We used VASP with PBEsol to calculate the density, mean nearest-neighbour distance and formation energy of 9 crystals that contain carbon. The table shows what came out. Only the mean atomic mass is not a calculated result here. It follows from the formula alone. One limitation is that calculations like this say nothing about whether each crystal can be made. Some are so far only on paper.

| crystal | structure | density (g/cm³) | mean atomic mass (u) | mean nearest-neighbour distance (Å) | formation energy (eV/atom) |
|---|---|---|---|---|---|
| Ti2Mo2C3 | R3m | 6.890 | 46.24 | 2.1110 | -0.40 |
| HfMoC2 | P4/mmm | 11.190 | 74.62 | 2.2179 | -0.46 |
| Ge2Sn3C | I-4m2 | 5.960 | 85.57 | 2.4526 | 0.46 |
| Sn2CO6 | C222 | 3.888 | 38.38 | 1.6303 | -1.13 |
| TiTa2Nb5C4 | P3m1 | 9.376 | 76.86 | 2.1697 | -0.59 |
| Si7GeC8 | R3m | 3.598 | 22.83 | 1.8907 | -0.19 |
| Ti2Ta2CN3 | Cm | 8.996 | 63.96 | 2.0471 | -1.23 |
| LaLuB6C6 | R3m | 5.590 | 32.20 | 1.6593 | -0.06 |
| Zr3Hf3C2N2 | R3 | 10.022 | 86.12 | 2.2519 | -1.16 |

Looking at the density, the two ends are HfMoC2 (11.190 g/cm³) and Si7GeC8 (3.598 g/cm³). Most of the time, the crystals whose density is higher are also the ones whose mean atomic mass is higher.

One case that goes against this is HfMoC2 compared with Ge2Sn3C. With a density of 11.190 g/cm³ against 5.960 g/cm³, HfMoC2 has the higher density, but its mean atomic mass of 74.62 u is lower than the 85.57 u of Ge2Sn3C. Even though the atoms of Ge2Sn3C are heavier, Ge2Sn3C is less dense than HfMoC2. This is because each atom takes up more room, 23.841 Å³ against 11.073 Å³, and density is mean atomic mass divided by volume per atom.